## Computed transverse speed of sound, Young's modulus and longitudinal speed of sound in crystals that contain hafnium

This table summarizes calculated values of transverse speed of sound, Young's modulus and longitudinal speed of sound for 10 crystals that contain hafnium. Each value comes from SevenNet-l3i5, as implemented in SevenNet.

| crystal | transverse speed of sound (km/s) | Young's modulus (GPa) | longitudinal speed of sound (km/s) |
|---|---|---|---|
| HfRuSi2 (Pmma) | 2.5 | 149.28 | 5.0 |
| HfNiRuSi2 (Cccm) | 2.2 | 122.05 | 5.2 |
| BaCaHf2O6 (Pm) | 2.3 | 103.60 | 5.2 |
| HfTa2C3 (I4/mmm) | 3.5 | 411.81 | 6.1 |
| HfSi2Ge2Sn3O16 (C2) | 2.7 | 133.22 | 6.1 |
| ZrHf4O10 (C2/m) | 3.3 | 279.55 | 6.3 |
| HfTaNbC3 (I4mm) | 3.8 | 411.71 | 6.6 |
| ZrHfGeSnO8 (Pm) | 3.7 | 237.73 | 6.9 |
| Zr2HfTiN4 (Pmm2) | 3.9 | 325.76 | 7.1 |
| Hf2SiGeO8 (Immm) | 3.9 | 296.12 | 7.1 |

In most cases, a crystal with a higher Young's modulus than another also has a higher transverse speed of sound. An example of an exception is provided by HfTa2C3 and Hf2SiGeO8. The Young's modulus is higher for HfTa2C3 (411.81 GPa) than for Hf2SiGeO8 (296.12 GPa), but the transverse speed of sound is lower for HfTa2C3, at 3.5 km/s against 3.9 km/s. Among these crystals, HfTa2C3 has the highest Young's modulus, at 411.81 GPa, while BaCaHf2O6 has the lowest, at 103.60 GPa. If we separate the 4 crystals that contain silicon from the rest, their mean Young's modulus is 175.17 GPa, against 295.03 GPa for the others.